The table lists the volume per atom and density of 15 crystals of space group P6_3/mcm, calculated with r2SCAN in VASP 6.6.1. No calculation is needed for the mean atomic mass, which follows from the formula.

| crystal | volume per atom (Å³) | density (g/cm³) | mean atomic mass (u) |
|---|---|---|---|
| La5Bi3 | 34.7 | 7.915 | 165 |
| La5Sn3I | 33.0 | 6.586 | 131 |
| La5Sn3Cl | 31.2 | 6.419 | 121 |
| Y5Pb3 | 29.4 | 7.526 | 133 |
| Zr5Bi4 | 23.9 | 9.963 | 144 |
| Sc5Sn3 | 23.5 | 5.136 | 73 |
| Zr5SiSn3 | 21.3 | 7.282 | 93 |
| Cs2CO3 | 20.6 | 4.386 | 54 |
| Hf5Ge3 | 18.9 | 12.217 | 139 |
| Rb2CO3 | 17.2 | 3.714 | 38 |
| Nb5P6 | 17.0 | 5.772 | 59 |
| K2CO3 | 14.9 | 2.565 | 23 |
| Ti3V2Si3 | 14.3 | 4.800 | 41 |
| Na2CO3 | 10.7 | 2.751 | 18 |
| Li2CO3 | 8.0 | 2.555 | 12 |

Sorting by mean atomic mass shows a tendency: a higher mean atomic mass is usually paired with a larger volume per atom. Zr5Bi4 departs from the tendency relative to La5Sn3I: a higher mean atomic mass (144 u against 131 u) with a smaller volume per atom (23.9 Å³ against 33.0 Å³).